# Crystals that contain titanium and their calculated effective electron mass, formation energy and volume per atom

We list 6 crystals that contain titanium in the table below. Each row shows the effective electron mass, formation energy and volume per atom of one crystal. These values were computed with TPSS in VASP.

| crystal | structure | electron mass (mₑ) | formation energy (eV/atom) | volume per atom (Å³) |
|---|---|---|---|---|
| MgTiO3 | R3c | 1.815 | −3.0117 | 10.337 |
| HfTiSi4C6 | P3m1 | 0.876 | −0.1932 | 11.738 |
| TiSiO4 | Cmmm | 0.842 | −2.8484 | 9.256 |
| BaSrHfTiO6 | Pmm2 | 0.671 | −3.3157 | 13.471 |
| BaSrZrTiO6 | Pmm2 | 0.649 | −3.2700 | 13.682 |
| BaSrTiSnO6 | Pmm2 | 0.515 | −2.7657 | 13.286 |

The volume per atom ranges from 9.256 Å³ for TiSiO4 to 13.682 Å³ for BaSrZrTiO6. Crystals with a larger volume per atom mostly have a smaller effective electron mass.

Compare MgTiO3 with TiSiO4. The volume per atom is larger for MgTiO3 (10.337 Å³ against 9.256 Å³). The effective electron mass is larger for MgTiO3 (1.815 mₑ against 0.842 mₑ). This runs against the tendency. 3 crystals in the table contain strontium. Their mean volume per atom is 13.480 Å³. The mean for the other crystals is 10.444 Å³.